**Calculated mean nearest-neighbour distance, elastic constant C11, Young's modulus and maximum zone-centre phonon frequency without LO shift of crystals of space group P-3m1**

Calculations with PET-OMAD-S in UPET gave the mean nearest-neighbour distance, elastic constant C11, Young's modulus and maximum zone-centre phonon frequency without LO shift of 19 crystals of space group P-3m1. The table below shows the results.

| crystal | mean nearest-neighbour distance (Å) | C11 (GPa) | Young's modulus (GPa) | max. phonon at Γ, no LO shift (cm⁻¹) |
|---|---|---|---|---|
| Si3C | 2.0189 | 144.2 | 133.2 | 731.28 |
| Ti2VC2N | 2.0921 | 503.9 | 446.8 | 704.75 |
| Ti2VC3 | 2.1049 | 460.0 | 400.6 | 686.68 |
| ZrCu2N2 | 2.1183 | 365.1 | 197.9 | 478.34 |
| Ti3WN4 | 2.1285 | 490.1 | 431.3 | 628.89 |
| ZrW2N3 | 2.1539 | 451.2 | 249.7 | 614.64 |
| ZrMo3N4 | 2.1685 | 504.7 | 504.6 | 963.57 |
| Si3Ge | 2.3659 | 150.2 | 120.6 | 485.46 |
| Ga3Cu2 | 2.4689 | 103.6 | 30.9 | 220.24 |
| Ga2PdSi2 | 2.4781 | 107.9 | 71.7 | 428.74 |
| TiAl2Ru3 | 2.5850 | 331.7 | 242.6 | 332.19 |
| Cd6SeS5 | 2.7140 | 120.1 | 89.8 | 259.58 |
| Ca2MgS3 | 2.7172 | 114.6 | 100.8 | 341.27 |
| BaCd2P2 | 2.7555 | 104.3 | 80.5 | 254.33 |
| GeSn2S3 | 2.7799 | 99.0 | 75.2 | 223.63 |
| ZnSn2Se3 | 2.8165 | 74.4 | 55.5 | 166.74 |
| Ge3Te2S | 2.8282 | 95.3 | 76.9 | 189.32 |
| Ca2MgSe3 | 2.8387 | 95.0 | 83.2 | 284.57 |
| Ca3Bi2 | 3.1965 | 54.7 | 35.0 | 171.42 |

The elastic constant C11 of ZrMo3N4 is 504.7 GPa. This is the highest value in the table. The elastic constant C11 of Ca3Bi2 is the lowest, at 54.7 GPa. The Young's modulus and the elastic constant C11 tend to rise together. A higher Young's modulus usually goes with a higher elastic constant C11. Ca2MgSe3 and Ga2PdSi2 are an exception. Ca2MgSe3 has the higher Young's modulus (83.2 GPa against 71.7 GPa). Yet its elastic constant C11 is lower, at 95.0 GPa against 107.9 GPa. ZnSn2Se3 is another exception. Its Young's modulus of 55.5 GPa is higher than that of Ga3Cu2 (30.9 GPa), yet its elastic constant C11 of 74.4 GPa is lower than the 103.6 GPa of Ga3Cu2. The table holds 5 crystals that contain nitrogen. The mean elastic constant C11 is 463.0 GPa for these and 146.8 GPa for the rest.